We report calculated minimum direct gap, formation energy and density for 11 crystals that contain germanium. Calculations used rVV10 in the unnamed code. Mean atomic masses are derived from the formulae and do not result from the calculations.

```
crystal	structure	minimum direct gap (eV)	mean atomic mass (u)	formation energy (eV/atom)	density (g/cm³)
Sr2GeSnF8	P4mm	3.66	43	-3.19	4.66
Mg3GeO4	Cm	2.32	26	-2.36	3.89
MgGeSn2O4	Pm	1.96	50	-1.63	4.72
GeSnO2	Cm	1.78	56	-1.24	5.44
ScGe2SbS5	P3m1	0.89	52	-0.83	3.93
GaGeSnSbS5	P3m1	0.50	60	-0.46	4.43
InGe2SbS5	P3m1	0.77	60	-0.46	4.41
Ge7SnS8	Cm	1.34	55	-0.46	4.04
Ge7SnSe8	Cm	0.88	79	-0.29	5.12
Ge7SnTe8	Cm	0.54	103	-0.13	5.71
GeTe	wurtzite	1.20	100	0.03	4.65
```

In most cases the mean atomic mass is lower where the minimum direct gap is larger. Compared with GaGeSnSbS5, GeTe has a larger minimum direct gap (1.20 eV against 0.50 eV), while its mean atomic mass is higher (100 u against 60 u). Mean minimum direct gap: 0.72 eV for the 3 crystals that contain antimony, 1.71 eV for the rest. The minimum direct gap ranges from 0.50 eV for GaGeSnSbS5 to 3.66 eV for Sr2GeSnF8. Along the series Ge7SnS8 1.34 eV, Ge7SnSe8 0.88 eV, Ge7SnTe8 0.54 eV, the minimum direct gap decreases at each step down the group.